The table below gives lattice parameter b and band gap for 6 crystals of space group Immm that contain palladium, all calculated with PBE using the unnamed plane-wave code.

| crystal | b (Å) | band gap (eV) |
|---|---|---|
| Ni5Pd2 | 3.550 | 0.0 |
| Ni4PdSi10 | 5.590 | 0.0 |
| Ba2PdO3 | 4.134 | 0.0 |
| Li2PdSe2 | 4.905 | 0.3 |
| Li2PdS2 | 4.651 | 0.6 |
| Li2PdO2 | 3.791 | 1.2 |

Li2PdO2 1.2 eV, Li2PdS2 0.6 eV, Li2PdSe2 0.3 eV: replacing one element by heavier members of its group lowers the band gap at every step. I looked for a link between band gap and lattice parameter b here and did not find a clear one. The 3 crystals that contain lithium have a mean band gap of 0.7 eV. The others average 0.0 eV.